In the table, 15 crystals that contain copper are given with their density of states near the Fermi level and Fermi velocity, which were obtained from r2SCAN calculations in VASP. Prior to these calculations, the structures were relaxed with PBE. The mean atomic mass is not a calculated result but follows from the formula.

| crystal | structure | DOS within 0.2 eV of the Fermi level (states/eV per atom) | mean Fermi velocity (×10⁵ m/s) | mean atomic mass (u) |
|---|---|---|---|---|
| InCuO2 | P3m1 | 0.425 | 1.9 | 52.59 |
| AlCoCu | half-Heusler | 1.182 | 2.7 | 49.82 |
| MgCuPI | Pmm2 | 0.466 | 3.3 | 61.43 |
| NiCu2Ru | R3m | 0.915 | 3.5 | 71.71 |
| CoNiCu2 | Pmm2 | 0.661 | 3.7 | 61.18 |
| CoCuPt2 | P-6m2 | 0.854 | 4.4 | 128.16 |
| Cu3Ru | R-3m | 0.707 | 4.6 | 72.93 |
| CoCu3 | R-3m | 0.469 | 5.7 | 62.39 |
| CoCu3 | P4/mmm | 0.384 | 5.9 | 62.39 |
| AlNiCuPt | F-43m | 0.483 | 6.6 | 86.08 |
| BeNiCu2 | P4/mmm | 0.266 | 6.8 | 48.70 |
| CuPtSn2 | P-3m1 | 0.362 | 9.4 | 124.01 |
| Al3Cu | R-3m | 0.348 | 10.5 | 36.12 |
| CuAgSn2 | P-3m1 | 0.344 | 10.6 | 102.21 |
| Cu2AuSn | Heusler | 0.261 | 11.4 | 110.69 |

Crystals with a higher Fermi velocity tend to have a lower density of states near the Fermi level. CoCuPt2 and InCuO2 go against this. Although the Fermi velocity of CoCuPt2 (4.4 ×10⁵ m/s) is higher than that of InCuO2 (1.9 ×10⁵ m/s), a higher density of states near the Fermi level is obtained for CoCuPt2: 0.854 states/eV per atom against 0.425 states/eV per atom. For AlCoCu, a density of states near the Fermi level of 1.182 states/eV per atom is calculated, which is the highest in the table. The lowest density of states near the Fermi level is that of Cu2AuSn, 0.261 states/eV per atom. A mean density of states near the Fermi level of 0.322 states/eV per atom is found for the 3 crystals that contain tin, compared with 0.597 states/eV per atom for the rest.